### Work function and density of states near the Fermi level in a set of films that contain oxygen

We used VASP 6.6.1 with PBEsol to calculate the work function and density of states near the Fermi level of 11 films that contain oxygen. The table shows what came out. We did not relax the structures in this step. They had already been relaxed with PBE.

| crystal | crystal structure | film | work function (eV) | DOS within 0.2 eV of the Fermi level (states/eV per atom) |
|---|---|---|---|---|
| Sn2SeO3(010) | – | 12 Å, Se at the surface | 4.78 | 0.083 |
| TiWO4(100) | I-4m2 | 7.9 Å | 4.00 | 0.144 |
| WO2(100) | rutile | 7.5 Å | 6.14 | 0.370 |
| V2SeO3(100) | – | 9 Å, Se at the surface | 5.22 | 0.455 |
| LiNiO2(001) | I4_1/amd | 8.3 Å | 5.01 | 0.529 |
| Nb2CO(11-20) | P-6m2 | 9.0 Å | 4.06 | 0.648 |
| CuO(101) | P4_2/mmc | 7.7 Å | 5.53 | 0.717 |
| SrCu2O3(100) | Pmmn | 8.0 Å | 4.29 | 0.737 |
| IrO2(001) | rutile | 8.0 Å | 5.11 | 0.876 |
| Ti2O(10-10) | CdI2 type | 15.5 Å | 3.66 | 0.938 |
| Hf3O8(010) | Cmmm | 16.8 Å | 6.83 | 1.287 |

Of all the crystals in the table, Hf3O8(010) has the largest work function (6.83 eV) and Ti2O(10-10) the smallest (3.66 eV). For these crystals, the work function does not follow the density of states near the Fermi level in any obvious way.